### Surface energy, mean nearest-neighbour distance and work function of films with (001) faces

The table below holds calculated values of surface energy, mean nearest-neighbour distance and work function for 10 films with (001) faces. All of them come from PBE runs in GPAW.

<table>
<tr><th>crystal</th><th>crystal structure</th><th>film</th><th>surface energy (J/m²)</th><th>mean nearest-neighbour distance (Å)</th><th>work function (eV)</th></tr>
<tr><td>Ni2Ge(001)</td><td>Pnma</td><td>3.6 Å</td><td>1.47</td><td>2.389</td><td>4.47</td></tr>
<tr><td>NiRuSiGe(001)</td><td>P2_1/m</td><td>19.4 Å</td><td>1.47</td><td>2.361</td><td>4.51</td></tr>
<tr><td>CuP2(001)</td><td>P2_1/c</td><td>7.0 Å</td><td>1.15</td><td>2.217</td><td>5.22</td></tr>
<tr><td>RhGe(001)</td><td>Pnma</td><td>13.0 Å</td><td>1.45</td><td>2.473</td><td>4.48</td></tr>
<tr><td>WMo2Si6(001)</td><td>C222</td><td>19.9 Å</td><td>1.92</td><td>2.535</td><td>4.19</td></tr>
<tr><td>TiTa2C3(001)</td><td>Immm</td><td>14.1 Å</td><td>3.63</td><td>2.176</td><td>4.01</td></tr>
<tr><td>Co(001)</td><td>fcc</td><td>3.5 Å</td><td>2.46</td><td>2.383</td><td>4.59</td></tr>
<tr><td>PdSe2(001)</td><td>Pa-3</td><td>12.5 Å</td><td>0.21</td><td>2.479</td><td>4.93</td></tr>
<tr><td>Cu2Ru(001)</td><td>I4/mmm</td><td>5.8 Å</td><td>1.57</td><td>2.564</td><td>4.66</td></tr>
<tr><td>W5Mo2(001)</td><td>C2/m</td><td>15.8 Å</td><td>3.36</td><td>2.673</td><td>3.90</td></tr>
</table>

The work function ranges from 3.90 eV for W5Mo2(001) to 5.22 eV for CuP2(001). Crystals with a larger work function mostly have a lower surface energy. Compare Co(001) with Ni2Ge(001): Co(001) has the larger work function (4.59 eV versus 4.47 eV) but the higher surface energy (2.46 J/m² versus 1.47 J/m²). The tendency fails again for Cu2Ru(001) against RhGe(001). With 4.66 eV, Cu2Ru(001) has a larger work function than RhGe(001) with 4.48 eV, while its surface energy, 1.57 J/m², is higher than the 1.45 J/m² of RhGe(001).